# Band gaps of crystals of space group C2

The table lists the band gaps of 11 crystals of space group C2, calculated with evGW0@r2SCAN in VASP 6.6.1. All structures were first relaxed with HSE06, a method other than the one used here. The calculations do not provide the mean atomic mass. It is obtained from the formula of each crystal.

```
crystal	mean atomic mass (u)	band gap (eV)
TaNb3Ga4O16	41	5.17
Sc2In2P3F3	47	1.48
Zr2HfTiS2O6	47	3.31
Na2BiSbO4	55	2.69
Al3GaIn6P10	57	2.02
Ga2Cu2Se3S	67	1.11
La2TaNbS8	67	1.49
CdCu2SnSe2S2	73	0.36
Al2Ag2TeSe3	79	2.36
Ga2Ag2TeSe3	90	1.32
In2Ag2TeSe3	101	0.75
```

Of all crystals listed, TaNb3Ga4O16 has the largest band gap (5.17 eV), while CdCu2SnSe2S2 has the smallest band gap (0.36 eV). In most cases, the crystals with the higher mean atomic mass have the smaller band gap.

A departure from this pattern appears for Al2Ag2TeSe3 and Sc2In2P3F3. The mean atomic mass is higher for Al2Ag2TeSe3 (79 u) than for Sc2In2P3F3 (47 u), yet the band gap is larger for Al2Ag2TeSe3 (2.36 eV) than for Sc2In2P3F3 (1.48 eV). For the 3 crystals that contain oxygen, the mean band gap is 3.72 eV. The remaining crystals average 1.36 eV. The band gap decreases steadily along the series Al2Ag2TeSe3 2.36 eV, Ga2Ag2TeSe3 1.32 eV, In2Ag2TeSe3 0.75 eV, in which a single element moves down its group.